Calculated elastic constant C44, bulk modulus and shear modulus for a set of crystals that contain niobium

The elastic constant C44, bulk modulus and shear modulus shown below for 10 crystals that contain niobium were calculated with PET-OMat-S, with every run done in UPET 0.3.1.

| crystal | C44 (GPa) | bulk modulus (GPa) | shear modulus (GPa) |
|---|---|---|---|
| Ta2Nb2CN2 (I-4m2) | 151.58 | 288.0 | 175.87 |
| Ta3NbC4 (Pm-3m) | 136.11 | 311.0 | 173.78 |
| Nb2VMoSi8 (P4/mmm) | 161.23 | 170.0 | 120.13 |
| Ti2Nb3CrN6 (P3m1) | 153.10 | 254.8 | 116.81 |
| HfTaNb2N4 (P4mm) | 54.28 | 287.5 | 107.69 |
| TaNb2C3 (P-6m2) | 49.89 | 268.6 | 94.67 |
| NbRu2 (cubic Laves) | 102.78 | 249.3 | 83.65 |
| NbAl2Co8W (P3m1) | 35.05 | 201.2 | 63.07 |
| NbAl2Co8Ag (P3m1) | 47.42 | 159.4 | 56.26 |
| NbCu (NiAs type) | 59.16 | 145.9 | 30.01 |

Of all the crystals in the table, Nb2VMoSi8 has the highest elastic constant C44 (161.23 GPa) and NbAl2Co8W has the lowest elastic constant C44 (35.05 GPa). Crystals with a higher shear modulus tend to have a higher elastic constant C44 as well, though not without exceptions. The trend has exceptions. Ta2Nb2CN2 has a higher shear modulus than Nb2VMoSi8 (175.87 GPa against 120.13 GPa), yet its elastic constant C44, 151.58 GPa, is lower than that of Nb2VMoSi8, 161.23 GPa.